# Comparison of ionisation energy, electron affinity and band gap across films that contain zinc

Listed below are the ionisation energy, electron affinity and band gap of 20 films that contain zinc. None of the values is taken from experiment: each was calculated with PBE, with CP2K used for the runs. Prior to these calculations, each crystal structure was relaxed with PBEsol.

| crystal | crystal structure | film | ionisation energy (eV) | electron affinity (eV) | band gap (eV) |
|---|---|---|---|---|---|
| Zn2TeS(11-20) | R3m | 4.0 Å | 5.7 | 3.020 | 2.697 |
| ZnCd2Te2S(11-20) | P3m1 | 4.3 Å | 5.5 | 3.175 | 2.306 |
| MgZnO2(10-10) | R-3m | 4.3 Å | 4.0 | 3.182 | 0.852 |
| SrZnCdAs2(11-20) | P3m1 | 8.6 Å | 3.9 | 3.312 | 0.614 |
| Mg3ZnO4(11-20) | R-3m | 7.5 Å | 4.7 | 3.382 | 1.335 |
| ZnPbPF(100) | P4/nmm | 7.9 Å | 4.7 | 3.474 | 1.232 |
| Mg3Zn5Ge2O10(11-20) | – | 8 Å, Ge at the surface | 5.7 | 3.494 | 2.240 |
| Zn2SeS(11-20) | R3m | 5.8 Å | 5.8 | 3.610 | 2.196 |
| ZnSe(11-20) | wurtzite | 7.9 Å | 5.8 | 3.619 | 2.215 |
| ZnSb(010) | Pbca | 3.8 Å | 4.6 | 3.643 | 0.949 |
| Zn3CdHgS5(11-20) | R3m | 3.9 Å | 6.0 | 3.666 | 2.329 |
| BaZn2As2(101) | – | 8 Å, As at the surface | 4.4 | 3.789 | 0.626 |
| ZnCl2(100) | Pna2_1 | 9.6 Å | 7.1 | 3.857 | 3.244 |
| Zn5Te4Se(100) | I-4 | 18.9 Å | 5.2 | 3.996 | 1.183 |
| MgZnCdO3(010) | Cm | 8.3 Å | 5.6 | 4.262 | 1.328 |
| ZnGeAs2(11-20) | R3m | 8.0 Å | 4.9 | 4.621 | 0.241 |
| ZnCdNF(11-20) | P3m1 | 6.8 Å | 4.9 | 4.724 | 0.171 |
| ZnGeN2(11-20) | P3m1 | 4.8 Å | 5.6 | 5.077 | 0.549 |
| Zn2SiO4(110) | I-42d | 7.5 Å | 7.6 | 5.281 | 2.368 |
| ZnWO4(001) | P2/c | 7.4 Å | 7.6 | 5.451 | 2.135 |

The largest band gap in the table is found for ZnCl2(100), at 3.244 eV, and the smallest band gap for ZnCdNF(11-20), at 0.171 eV. As a rule, though not without exceptions, the band gap is larger for those crystals whose ionisation energy is higher. An exception to this is found in ZnGeN2(11-20) and Mg3ZnO4(11-20). The ionisation energy of ZnGeN2(11-20) is higher (5.6 eV against 4.7 eV), yet its band gap is smaller, at 0.549 eV compared with 1.335 eV. If Mg3Zn5Ge2O10(11-20) is compared with ZnGeN2(11-20), the values of ionisation energy, 5.7 eV and 5.6 eV, are seen to be close, while those of band gap, 2.240 eV and 0.549 eV, are not.